# Elastic constant C11 and formation energy across crystals that contain carbon

Below you'll find elastic constant C11 and formation energy for 14 crystals that contain carbon. These are calculated values (PET-OMAD-S, run in UPET).

| crystal | structure | C11 (GPa) | formation energy (eV/atom) |
|---|---|---|---|
| Hf3CN2 | P6_322 | 443.1 | -1.557 |
| TaSi4C5 | R3m | 413.9 | -0.114 |
| NbV5C3 | P31m | 407.9 | -0.525 |
| Zr3Hf3Al6C10 | P3m1 | 391.4 | -0.613 |
| Ta2Nb4C3 | P-3m1 | 370.5 | -0.581 |
| Ta6AlSiC4 | P-6m2 | 339.5 | -0.627 |
| MoSiC2 | P-4m2 | 326.9 | 0.249 |
| Hf3Si5C8 | P-4 | 267.8 | -0.048 |
| HfWSiC | R3m | 257.0 | -0.379 |
| Si6SnC | R3m | 177.4 | 0.239 |
| Ge2C | Fd-3m | 122.1 | 0.821 |
| GeSn2C | R3m | 110.6 | 0.624 |
| KTi2PC | P4mm | 108.9 | -0.439 |
| GePb2C | P3m1 | 66.7 | 1.033 |

Going up in elastic constant C11, the formation energy mostly goes down: a higher elastic constant C11 tends to come with a lower formation energy. MoSiC2 doesn't fit that tendency. Its elastic constant C11 is higher than that of KTi2PC (326.9 GPa against 108.9 GPa), yet its formation energy is higher (0.249 eV/atom against -0.439 eV/atom). A further case is TaSi4C5 versus Ta6AlSiC4: with 413.9 GPa against 339.5 GPa, TaSi4C5 has a higher elastic constant C11, but with -0.114 eV/atom against -0.627 eV/atom, its formation energy is higher. Averaged over the 3 crystals that contain germanium, the formation energy is 0.826 eV/atom, compared with -0.400 eV/atom for the others. With 110.6 GPa and 108.9 GPa, GeSn2C and KTi2PC are almost level in elastic constant C11. Their formation energy is another matter: 0.624 eV/atom against -0.439 eV/atom.